**Point defects in crystals that contain tin: density of states near the Fermi level and defect formation energy**

This table holds 7 point defects in crystals that contain tin. For each one it gives the density of states near the Fermi level and defect formation energy, as calculated with r2SCAN in VASP.

| crystal | crystal structure | defect | DOS within 0.4 eV of the Fermi level (states/eV per atom) | defect formation energy (eV) |
|---|---|---|---|---|
| Si2GeSnC2 | I-4m2 | Ge-on-Si antisite, cell of 30 atoms | 0.103 | 0.487 |
| Pt3Sn4 | R-3m | Pt vacancy (next to 1 Pt and 7 Sn), cell of 27 atoms | 0.348 | 0.670 |
| Si2GeSn | P3m1 | H interstitial, cell of 33 atoms | 0.115 | 1.143 |
| Pd9Sn2Bi | P4/mmm | Sn-on-Pd antisite (site 3 of 4), cell of 24 atoms | 0.516 | 1.936 |
| ScAgSn | P-62m | Sc-on-Sn antisite (next to 6 Ag and 3 Sc), cell of 27 atoms | 0.499 | 2.157 |
| Si4GeSn3 | P3m1 | Ge-on-Si antisite (site 3 of 4), cell of 32 atoms | 0.036 | −0.118 |
| Cu6SnO8 | Fm-3m | Cu vacancy, cell of 29 atoms | 0.419 | 1.724 |

- Of all crystals here, the Sn-on-Pd antisite in Pd9Sn2Bi has the highest density of states near the Fermi level. Its value is 0.516 states/eV per atom. The lowest density of states near the Fermi level belongs to the Ge-on-Si antisite in Si4GeSn3, with 0.036 states/eV per atom.
- The density of states near the Fermi level and the defect formation energy tend to rise together. A higher density of states near the Fermi level usually comes with a higher defect formation energy.
- Among the departures from this tendency is the Pt vacancy in Pt3Sn4. Its density of states near the Fermi level of 0.348 states/eV per atom exceeds the 0.115 states/eV per atom of the H interstitial in Si2GeSn, whereas its defect formation energy (0.670 eV) is lower than the 1.143 eV found for the H interstitial in Si2GeSn.

Each defect is neutral, and its energy is for exchange of atoms with the pure elements.